# Calculated Poisson's ratio, volume per atom and Debye temperature for crystals of space group P2_1

The values in the following table, the Poisson's ratio, volume per atom and Debye temperature of 10 crystals of space group P2_1, were obtained from PET-OMat-S calculations in UPET.

```
crystal	Poisson's ratio	volume per atom (Å³)	elastic Debye temperature (K)
ZnTl2Br4	0.309	36.613	81.25
PdMoGe2	0.337	15.715	318.74
Mg2SiGeN4	0.246	11.443	743.03
Mn2SiGe	0.160	12.548	524.49
RuMoGe2	0.307	15.144	385.47
FeCoSiGe	0.274	11.733	511.83
Al4AgAu2Pt	0.349	17.148	246.98
Ru2Sb2TeS	0.239	20.748	363.91
PdRuSi2	0.332	13.491	424.61
Co2SbAsS2	0.234	15.593	455.46
```

- Of the crystals in the table, Al4AgAu2Pt has the highest Poisson's ratio, at 0.349, while Mn2SiGe has the lowest, at 0.160.
- Crystals with a higher Debye temperature tend to have a lower Poisson's ratio.
- Not every pair fits, however. Compared with ZnTl2Br4, PdMoGe2 has the higher Debye temperature, 318.74 K against 81.25 K, and still its Poisson's ratio of 0.337 is higher than the 0.309 of ZnTl2Br4.
- The comparison of Mg2SiGeN4 and Co2SbAsS2 gives one more exception, because Mg2SiGeN4 has the higher Debye temperature (743.03 K against 455.46 K) and still a Poisson's ratio that is higher, namely 0.246 for Mg2SiGeN4 compared with 0.234 for Co2SbAsS2.

Calculations of this kind do not tell us whether all of these crystals can actually be made, and some of them exist only on paper.